The table lists Fermi velocity and density of states near the Fermi level for 12 crystals of space group I4/mmm that contain platinum, calculated with HSE06 in the unnamed code.

```
crystal	mean Fermi velocity (×10⁵ m/s)	DOS within 0.2 eV of the Fermi level (states/eV per atom)
PtRh3	5.51	0.98
Pt3Mo	5.89	0.53
AgPt2	4.91	0.76
Au3Pt	11.50	0.25
AgPt3	3.86	0.91
PdPt2	4.77	1.20
NbPt2	6.00	0.35
Pt2Mo	3.22	0.30
TaPt2	6.60	0.29
Ag3Pt	11.92	0.23
Cu3Pt	10.14	0.24
Cu2Pt	10.90	0.26
```

Crystals with a higher Fermi velocity tend to have a lower density of states near the Fermi level. The tendency does not hold for PtRh3 compared with Pt2Mo. With Fermi velocity values of 5.51 ×10⁵ m/s and 3.22 ×10⁵ m/s, their densities of states near the Fermi level are 0.98 states/eV per atom and 0.30 states/eV per atom, so the density of states near the Fermi level of PtRh3 is higher. PdPt2 has the highest density of states near the Fermi level, at 1.20 states/eV per atom. Ag3Pt has the lowest, at 0.23 states/eV per atom.